Computed density and bulk modulus of crystals that contain zirconium

This table collects calculated density and bulk modulus for 13 crystals that contain zirconium. The calculations used SevenNet-0 and were carried out in SevenNet 0.13.0.

| crystal | density (g/cm³) | bulk modulus (GPa) |
|---|---|---|
| ZrHf4W3C8 (Cm) | 12.804 | 270 |
| Zr4Hf2CN5 (P3m1) | 9.088 | 258 |
| ZrTiVN3 (I4mm) | 6.182 | 252 |
| Zr3VC4 (Pm-3m) | 6.265 | 246 |
| Zr5C2N3 (C2/m) | 6.836 | 232 |
| ZrHfSn2O8 (P-1) | 6.839 | 179 |
| ZrVMn (Imma) | 7.053 | 173 |
| ZrFe2 (cubic Laves) | 7.694 | 147 |
| ZrNbO4 (P-4m2) | 6.020 | 138 |
| ZrTiTaNiSi4 (Pm) | 6.475 | 133 |
| Ba3Zr2O7 (I4/mmm) | 5.867 | 116 |
| Zr10Al3As3 (P-62m) | 6.167 | 104 |
| BaZrO2 (R3m) | 5.144 | 85 |

The density mostly increases along with the bulk modulus, with some exceptions. One exception is ZrTiVN3 compared with ZrFe2. Its bulk modulus of 252 GPa exceeds the 147 GPa of ZrFe2, while its density of 6.182 g/cm³ is lower than the 7.694 g/cm³ of ZrFe2. ZrHf4W3C8 shows the highest bulk modulus in the table (270 GPa). The lowest bulk modulus belongs to BaZrO2 (85 GPa).